**Calculated mean nearest-neighbour distance and density for crystals of space group Imm2 that contain nitrogen**

The table below lists the mean nearest-neighbour distance and density of 9 crystals of space group Imm2 that contain nitrogen, which I calculated with LDA in VASP. The mean atomic mass was derived from the formula rather than from the runs.

| crystal | mean atomic mass (u) | mean nearest-neighbour distance (Å) | density (g/cm³) |
|---|---|---|---|
| WMo3N4 | 65.96 | 2.15 | 11.136 |
| LuScAlN3 | 48.15 | 2.13 | 7.424 |
| GdScAlN3 | 45.20 | 2.14 | 6.572 |
| Ga3PN2 | 44.69 | 2.00 | 5.488 |
| YScGaN3 | 40.93 | 2.17 | 5.903 |
| Sc3AlInN5 | 34.67 | 2.15 | 5.379 |
| Si3Ge3N8 | 29.59 | 1.85 | 5.490 |
| Al2GaN3 | 27.62 | 1.89 | 4.345 |
| B3PN2 | 15.24 | 1.63 | 3.370 |

Crystals with a higher density mostly had a higher mean atomic mass as well. One exception was YScGaN3: its density was higher than that of Ga3PN2 (5.903 g/cm³ against 5.488 g/cm³), yet its mean atomic mass was lower (40.93 u against 44.69 u). YScGaN3 had the lighter atoms, yet Ga3PN2 was less dense. The reason was the larger volume per atom of Ga3PN2, 13.5 Å³ compared with 11.5 Å³, since density is the mean atomic mass divided by the volume per atom. In terms of density, WMo3N4 was at the top with 11.136 g/cm³ and B3PN2 at the bottom with 3.370 g/cm³.